# Calculated formation energy, mean nearest-neighbour distance and density of states near the Fermi level for crystals of space group P-6m2

We calculated the formation energy, mean nearest-neighbour distance and density of states near the Fermi level of 9 crystals of space group P-6m2 with r2SCAN. The calculations were run in GPAW, and the results are collected in the table below. The mean atomic mass needs no calculation of this kind, since it is fixed by the formula of each crystal.

```
crystal,formation energy (eV/atom),mean atomic mass (u),mean nearest-neighbour distance (Å),DOS within 0.2 eV of the Fermi level (states/eV per atom)
Zn2PF,-1.018,45.18,2.332,0.1
Cr3W2N5,-0.334,59.37,2.081,0.8
Zn4As2Se,-0.289,70.05,2.371,0.0
Cd2AsI,-0.273,106.66,2.916,0.2
HfTiWC,-0.249,105.55,2.378,0.8
Ni4GeSn,-0.116,71.02,2.419,0.6
Ni4PtGe,-0.049,83.75,2.401,1.2
TaVCo6,-0.009,73.19,2.450,0.8
Cu4As2Se,0.229,69.00,2.334,0.6
```

Among these crystals the mean nearest-neighbour distance is largest for Cd2AsI and smallest for Cr3W2N5, with values of 2.916 Å and 2.081 Å. The mean nearest-neighbour distance and the mean atomic mass tend to go together here. Where the mean nearest-neighbour distance is larger, the mean atomic mass is mostly higher as well. One exception is Ni4GeSn. Its mean nearest-neighbour distance is larger than that of HfTiWC (2.419 Å against 2.378 Å), yet its mean atomic mass is lower (71.02 u against 105.55 u).